### Computed longitudinal speed of sound, Poisson's ratio and Young's modulus: crystals of space group C2/m that contain oxygen

The longitudinal speed of sound, Poisson's ratio and Young's modulus of 18 crystals of space group C2/m that contain oxygen in this table come from rigid-ion Morse calculations in LAMMPS.

| crystal | longitudinal speed of sound (km/s) | Poisson's ratio | Young's modulus (GPa) |
|---|---|---|---|
| MgTiO3 | 7.34 | 0.3757 | 103 |
| Li2TiCoO4 | 6.60 | 0.3371 | 118 |
| Ba4TiSnO8 | 5.09 | 0.2995 | 122 |
| Ca2Ge3O8 | 7.02 | 0.3267 | 155 |
| Mg4ZrSiO8 | 7.87 | 0.3110 | 164 |
| Mg4ZrGeO8 | 7.62 | 0.3123 | 170 |
| Sc2Si2O7 | 9.26 | 0.2915 | 218 |
| ScAlO3 | 9.15 | 0.3071 | 223 |
| Al4SnO8 | 8.26 | 0.2998 | 225 |
| Al4GeO8 | 8.97 | 0.2909 | 252 |
| Mg4ZnO5 | 8.51 | 0.2506 | 258 |
| Al4SiO8 | 9.60 | 0.2884 | 258 |
| Mg4NiO5 | 8.67 | 0.2502 | 259 |
| GeO2 | 7.96 | 0.2841 | 288 |
| Zr3GeO8 | 8.80 | 0.2970 | 320 |
| Si2GeSnO8 | 9.13 | 0.2929 | 347 |
| Ti3GeO8 | 9.53 | 0.2571 | 349 |
| ZrSi2GeO8 | 9.71 | 0.3008 | 349 |

Down one group the Young's modulus falls steadily, as the series Al4SiO8 258 GPa, Al4GeO8 252 GPa, Al4SnO8 225 GPa shows. Where the Young's modulus is higher, the longitudinal speed of sound is usually higher too. An exception: GeO2 has a higher Young's modulus than Sc2Si2O7 (288 GPa against 218 GPa), while its longitudinal speed of sound is lower (7.96 km/s against 9.26 km/s). A further exception: Mg4NiO5 has a higher Young's modulus than ScAlO3, 259 GPa against 223 GPa, but its longitudinal speed of sound is lower, 8.67 km/s against 9.15 km/s. The 8 crystals that contain germanium have a mean Young's modulus of 279 GPa, the others one of 195 GPa.